The table lists the calculated Fermi velocity and mean nearest-neighbour distance of 7 crystals of space group P-3m1. All values were obtained with SCAN in GPAW.

```
crystal  mean Fermi velocity (×10⁵ m/s)  mean nearest-neighbour distance (Å)
FeMoP2                              3.3                                 2.30
HfMoP2                              4.0                                 2.51
GeSn                                4.6                                 2.61
RhRu                                4.8                                 2.61
ReMoP2                              5.6                                 2.42
IrRu                                5.7                                 2.62
LiAg2                              11.6                                 2.76
```

As a tendency, the crystals with the larger mean nearest-neighbour distances also have the higher Fermi velocities. GeSn and ReMoP2 depart from this tendency. The mean nearest-neighbour distance of GeSn is larger (2.61 Å against 2.42 Å), but its Fermi velocity is lower (4.6 ×10⁵ m/s against 5.6 ×10⁵ m/s).